Listed below are 15 crystals of space group P-3m1 together with their net spin moment per atom and density of states near the Fermi level. Each value comes from a calculation with PBE in CP2K 2026.2. The calculations do not establish that every crystal here can be made, and a few exist only on paper.

| crystal | net moment per atom (μB) | DOS within 0.2 eV of the Fermi level (states/eV per atom) |
|---|---|---|
| Mn3CoTe4 | 1.714 | 0.567 |
| Mn3CdTe4 | 1.632 | 0.539 |
| Mn3ZnTe4 | 1.571 | 0.558 |
| TiCrSe2 | 0.983 | 0.558 |
| CoRh | 0.955 | 1.311 |
| LuScMn2O6 | 0.800 | 0.092 |
| YScMn2O6 | 0.800 | 0.079 |
| MnTl2CoBr6 | 0.794 | 0.627 |
| FePtSe2 | 0.727 | 0.863 |
| NaVS2 | 0.500 | 1.074 |
| VCuS2 | 0.498 | 0.930 |
| VMnP2 | 0.447 | 0.684 |
| Ti2CrWN4 | 0.255 | 0.399 |
| Al3Co | 0.000 | 0.663 |
| ZnCu2SiO4 | 0.000 | 0.393 |

No consistent pattern links the density of states near the Fermi level to the net spin moment per atom here. Of the crystals in the table, 3 contain oxygen. Their mean density of states near the Fermi level is 0.188 states/eV per atom, while the remaining crystals average 0.731 states/eV per atom.